Table of band gaps for crystals that contain bismuth

In the following table, 12 crystals that contain bismuth are compared by their band gaps, as calculated with PBEsol in FLEUR MaX-R8.1. For the relaxation of the structures, which was done first, rev-vdW-DF2 was used. Values of the mean atomic mass come from the chemical formula alone and are not outputs of the calculations.

| crystal | structure | mean atomic mass (u) | band gap (eV) |
|---|---|---|---|
| InBiS2 | P3m1 | 97.0 | 1.04 |
| GeBi2Te4 | R-3m | 143.0 | 0.47 |
| GeBi2Te3Se | R3m | 136.1 | 0.31 |
| GeBi2Te4 | R3m | 143.0 | 0.30 |
| GeBi2Sb2Te7 | P-3m1 | 135.6 | 0.23 |
| SnBiSbTe4 | R3m | 137.1 | 0.20 |
| Ge2BiSbSe5 | P3m1 | 96.8 | 0.15 |
| Pt2Bi2Te5 | P-3m1 | 160.7 | 0.00 |
| MnBiO3 | R3m | 62.4 | 0.00 |
| MnBiO3 | cubic perovskite | 62.4 | 0.00 |
| PdBi2 | I4/mmm | 174.8 | 0.00 |
| Pb2Bi2Te5 | P-3m1 | 163.4 | 0.00 |

For the crystals listed, the mean atomic mass varies without any clear dependence on the band gap.

Measured band gaps are usually larger than those obtained with PBEsol. Calculations of this kind do not show whether all of these crystals can be made, and some of them exist only on paper.